# A table of point defects in crystals that contain platinum with their distance to the site's neighbours, change in volume per atom and density of states near the Fermi level

For 8 point defects in crystals that contain platinum, the distance to the site's neighbours, change in volume per atom and density of states near the Fermi level given below were calculated with rev-vdW-DF2 using CP2K 2026.2.

| crystal | crystal structure | defect | mean distance to neighbours (Å) | change in volume (%) | DOS within 0.4 eV of the Fermi level (states/eV per atom) |
|---|---|---|---|---|---|
| Pt2WMo | Pmm2 | 25% Au | 2.811 | 1.474 | 0.67 |
| ZrTiPt2Te8 | P2/m | 12.5% Bi | 2.816 | 0.779 | 0.50 |
| Al3Ni2Pt | Cmmm | 8.33% Ga | 2.742 | 0.192 | 0.39 |
| PtTeSe | C2/m | 25% In | 2.776 | 3.152 | 0.36 |
| LaInPtSi2 | Pmm2 | 25% Ge | 2.679 | 1.992 | 0.35 |
| TiPtTe2Se2 | Pm | P-doped, cell of 24 atoms | 2.451 | -3.116 | 0.29 |
| PtSb2 | Pa-3 | 6.25% Pb | 2.835 | 0.898 | 0.29 |
| PtSi | Pnma | 12.5% Ag | 2.730 | 1.701 | 0.28 |

The change in volume per atom ranges from -3.116 % for P-doped TiPtTe2Se2 to 3.152 % for PtTeSe with 25% In. The change in volume per atom and the density of states near the Fermi level vary here without a clear connection.